Density of states near the Fermi level and Fermi velocity of crystals that contain tungsten

The table below lists the density of states near the Fermi level and Fermi velocity of 12 crystals that contain tungsten, calculated with WC in Elk 10.4.9. Before the calculations, each structure was relaxed using PBE. The mean atomic mass is not a result of the calculations. It follows directly from the chemical formula.

```
crystal  structure  mean atomic mass (u)  DOS within 0.2 eV of the Fermi level (states/eV per atom)  mean Fermi velocity (×10⁵ m/s)
WSi2      fluorite                    80                                                       0.82                            4.59
TaWC2       P4/mmm                    97                                                       0.41                            8.14
AlW         P4/mmm                   105                                                       0.57                            7.42
VW            Cmmm                   117                                                       0.91                            4.89
NbVW2         P2/m                   128                                                       0.80                            4.84
NbW           Cmmm                   138                                                       0.65                            7.28
WMo           Cmmm                   140                                                       0.54                            7.58
NbW3          P2/m                   161                                                       0.39                            7.56
W3Mo          P2/m                   162                                                       0.48                            7.39
RuW3          P2/m                   163                                                       0.88                            4.42
HfW           Cmmm                   181                                                       1.20                            4.98
TaW3          P2/m                   183                                                       0.36                            7.55
```

The highest Fermi velocity in the table belongs to TaWC2, with 8.14 ×10⁵ m/s. The lowest belongs to RuW3, with 4.42 ×10⁵ m/s. As a rule, though not without exception, a crystal with a higher density of states near the Fermi level has a lower Fermi velocity. Compare HfW and WSi2: the density of states near the Fermi level is 1.20 states/eV per atom for HfW and 0.82 states/eV per atom for WSi2, so HfW has the higher density of states near the Fermi level. Its Fermi velocity, however, is higher: 4.98 ×10⁵ m/s against 4.59 ×10⁵ m/s.